**Minimum direct gap, electron affinity and ionisation energy of single layers**

The table lists 9 single layers with their minimum direct gap, electron affinity and ionisation energy. All values were calculated with PBE0@PBE in GPAW 26.7.0. The atomic positions and cells had been relaxed with r2SCAN before these runs.

| crystal | minimum direct gap (eV) | electron affinity (eV) | ionisation energy (eV) |
|---|---|---|---|
| Mg2Br3Cl | 5.521 | 2.45 | 8.0 |
| WSe2 | 2.648 | 3.03 | 5.7 |
| AlSe | 4.075 | 3.27 | 6.6 |
| PbI2 | 4.297 | 3.35 | 7.3 |
| Ga3In3Te2Se4 | 2.642 | 3.52 | 6.4 |
| Bi2Te3 | 2.171 | 3.83 | 5.9 |
| ZrNCl | 4.128 | 3.92 | 7.7 |
| PtSnSe4 | 2.504 | 4.18 | 6.4 |
| BaIn2Te4 | 2.025 | 4.57 | 6.4 |

- Of all crystals here, BaIn2Te4 has the largest electron affinity. Its value is 4.57 eV. The smallest electron affinity belongs to Mg2Br3Cl, with 2.45 eV.
- The table shows a trend. When the minimum direct gap is larger, the electron affinity is mostly smaller.
- WSe2 and PbI2 are a counterexample. With 4.297 eV against 2.648 eV, PbI2 has the larger minimum direct gap. But its electron affinity is larger: 3.35 eV, against 3.03 eV for WSe2.
- Split the table in two. The 3 crystals that contain tellurium have a mean electron affinity of 3.97 eV. The remaining ones average 3.37 eV.